**Point defects in crystals that contain lanthanum: substitution energy, distance to the site's neighbours and change in volume per atom**

Values of substitution energy, distance to the site's neighbours and change in volume per atom for 19 point defects in crystals that contain lanthanum are given below. They were computed with MACE 0.3.16 using MACE-MPA-0.

```
crystal       crystal structure                      defect  substitution energy (eV)  mean distance to neighbours (Å)  change in volume (%)
LaAlO3                     R-3c  Hg-doped, cell of 70 atoms                       9.7                            2.219                  3.22
LaLuF6                     P2/m  In-doped, cell of 32 atoms                       6.4                            2.324                 -3.00
La5YO9                       R3   N-doped, cell of 30 atoms                       4.6                            2.368                  0.47
La2Si2O7                 P2_1/m  Cl-doped, cell of 44 atoms                       3.4                            2.098                  2.52
LaRu3Si2                 P6/mmm  Ba-doped, cell of 54 atoms                       1.6                            3.444                  0.56
Ba2LaTaCu2O8             P4/mmm  Ag-doped, cell of 28 atoms                       1.1                            2.176                  2.21
La5Pb3                 P6_3/mcm  Al-doped, cell of 32 atoms                       1.0                            3.524                 -0.83
La2GaIn                  P4/mmm  Zn-doped, cell of 32 atoms                       0.4                            3.282                 -0.11
LaNi2As2                 P4/nmm  Co-doped, cell of 30 atoms                       0.4                            2.443                 -0.06
LaFe4P12                   Im-3   S-doped, cell of 34 atoms                       0.2                            2.318                  0.00
CaLa2S4                   I-42d   Y-doped, cell of 28 atoms                       0.1                            2.941                 -0.90
KLaHf2O6                  I-42m  Na-doped, cell of 40 atoms                       0.1                            3.154                 -0.56
LaInCu2O4                  C2/m  Sn-doped, cell of 32 atoms                       0.1                            2.154                 -0.61
Li3LaMn2                 P6/mmm  Lu-doped, cell of 36 atoms                       0.1                            2.971                 -1.23
La2AuPt3Si4                  C2  Al-doped, cell of 30 atoms                      -0.2                            2.528                  0.27
La2SeO2                   P-3m1   S-doped, cell of 30 atoms                      -0.2                            3.094                 -0.75
La2PbS4                   I-42d  Al-doped, cell of 28 atoms                      -0.5                            2.967                  5.61
CsLaS2                     R-3m  Cl-doped, cell of 28 atoms                      -0.6                            3.138                  0.24
La2Zr2O7                  Fd-3m  Hf-doped, cell of 44 atoms                      -0.7                            2.098                 -0.28
```

Substitution energy and change in volume per atom show no clear relation in this table. Substitution energy ranges from -0.7 eV for Hf-doped La2Zr2O7 to 9.7 eV for Hg-doped LaAlO3. The defects are neutral. Their energies refer to atoms exchanged with the pure elements.